## Record of band gap and mean nearest-neighbour distance for crystals that contain bromine

Calculated values of band gap and mean nearest-neighbour distance for 14 crystals that contain bromine are given below. All runs used PBE+D3(BJ) in GPAW.

| crystal | structure | band gap (eV) | mean nearest-neighbour distance (Å) |
|---|---|---|---|
| KBr | rock salt | 4.50 | 3.2750 |
| Mg2IBr3 | P3m1 | 3.00 | 2.7229 |
| CdHgBr2Cl2 | Pm | 1.95 | 2.7113 |
| YTaBr3Cl5 | P1 | 1.38 | 2.4524 |
| HfTiBr2N2 | Pmm2 | 1.01 | 2.2565 |
| SiPBr | Ima2 | 0.95 | 2.2650 |
| TiBr2F2 | Cmmm | 0.55 | 2.1340 |
| NbAlAs2Br2 | Pm | 0.25 | 2.5245 |
| LaBr2 | P6_3/mmc | 0.00 | 3.0359 |
| Cu2PBr | P-6m2 | 0.00 | 2.3075 |
| Pt2PBr | R3m | 0.00 | 2.4566 |
| Hf2I3Br3 | Pm | 0.00 | 2.7556 |
| WAsBr | Pm | 0.00 | 2.5849 |
| RuBr3 | P6_3/mcm | 0.00 | 2.5021 |

In this table, knowing the band gap of a crystal said little about its mean nearest-neighbour distance. The mean nearest-neighbour distance was largest for KBr (3.2750 Å) and smallest for TiBr2F2 (2.1340 Å).

Calculated with PBE+D3(BJ), band gaps tend to fall below measured ones.